For this exercise we took 6 crystals of space group P4/mmm that contain ruthenium and calculated their elastic constant C13, elastic constant C33 and density with PBEsol, using CP2K 2026.2. The results are in the table.

| crystal | C13 (GPa) | C33 (GPa) | density (g/cm³) |
|---|---|---|---|
| NiRuSi4 | 151 | 226.3 | 5.370 |
| Al2NiRu | 124 | 329.1 | 7.007 |
| Al2CoRu | 141 | 334.6 | 7.149 |
| NbRu | 206 | 347.8 | 10.295 |
| NbCo2Ru | 205 | 406.0 | 10.347 |
| TaNbRu2 | 191 | 353.9 | 12.590 |

When we sorted the crystals by elastic constant C33, the density mostly rose along with it: where the elastic constant C33 was higher, the density was usually higher too. The trend breaks for NbCo2Ru and TaNbRu2. Although the elastic constant C33 of NbCo2Ru is higher (406.0 GPa, compared with 353.9 GPa for TaNbRu2), the density of NbCo2Ru is lower (10.347 g/cm³, compared with 12.590 g/cm³). It was also useful to average by group. For the 3 crystals that contain niobium, the mean density came to 11.077 g/cm³, compared with 6.509 g/cm³ for the remaining crystals.